Results for crystals that contain scandium: formation energy and band gap

For this part of the work we calculated the formation energy and band gap of 16 crystals that contain scandium, using PBEsol as implemented in VASP 6.6.1, and the results are collected in the table below. The mean atomic mass in the table is not a result of the calculations but follows directly from the formula.

| crystal | structure | mean atomic mass (u) | formation energy (eV/atom) | band gap (eV) |
|---|---|---|---|---|
| Y3ScGa2N6 | Pmmm | 44.60 | −1.1564 | 0.0 |
| LaScIn2O6 | P-3m1 | 50.95 | −2.5108 | 1.9 |
| Y2Sc2AlInN6 | Cm | 41.13 | −1.4043 | 0.7 |
| ErScC4 | Pmmm | 43.38 | −0.0455 | 0.0 |
| YSc2GaN4 | P2/m | 38.07 | −1.4495 | 0.4 |
| Sc3GaN4 | Fmmm | 32.58 | −1.5633 | 0.4 |
| ScInCu2S4 | P222_1 | 51.89 | −0.8367 | 0.9 |
| Cs2ScCuCl6 | P-3m1 | 58.70 | −1.8387 | 1.7 |
| GdScCuO4 | Cmcm | 47.11 | −2.6878 | 0.0 |
| ScZn2Se3F | P-6m2 | 61.66 | −1.3194 | 0.9 |
| Sc5Al3N8 | P-6m2 | 26.11 | −1.6323 | 1.2 |
| Sc6InBiN8 | C2/m | 44.10 | −1.3686 | 0.0 |
| ScTaP2 | P-3m1 | 71.96 | −1.1115 | 0.0 |
| CsRbNaScF6 | P4/nmm | 40.03 | −3.3372 | 7.1 |
| Ca2ScTaO6 | Fm-3m | 40.21 | −3.1796 | 3.1 |
| LiSc | P4mm | 25.95 | 0.1235 | 0.0 |

On the whole, crystals with a higher formation energy tend to have a smaller band gap, although the trend is not without exceptions. This tendency does not hold everywhere. ScInCu2S4 has a higher formation energy than GdScCuO4 (−0.8367 eV/atom against −2.6878 eV/atom), yet its band gap of 0.9 eV is larger than the 0.0 eV of GdScCuO4. Of all the entries, LiSc shows the highest formation energy, namely 0.1235 eV/atom, and CsRbNaScF6 the lowest, namely −3.3372 eV/atom.